Table of minimum direct gaps for crystals of space group F-43m that contain oxygen

For 6 crystals of space group F-43m that contain oxygen, the minimum direct gaps given here were calculated with AM05, using ABINIT 10.8.3. Structural relaxation had been done earlier, with PBEsol. The column for mean atomic mass needs no calculation, since it follows from the chemical formula.

| crystal | minimum direct gap (eV) | mean atomic mass (u) |
|---|---|---|
| Mg4SiSnO8 | 3.2 | 26.57 |
| Li6AsClO5 | 3.8 | 17.85 |
| Mg4SiGeO8 | 4.0 | 23.28 |
| TiSiO4 | 4.4 | 23.32 |
| Mg4HfSiO8 | 4.4 | 30.84 |
| Mg4TiSiO8 | 4.7 | 21.51 |

The minimum direct gap ranges from 3.2 eV for Mg4SiSnO8 to 4.7 eV for Mg4TiSiO8. In this table, the minimum direct gap and the mean atomic mass show no clear relation to each other.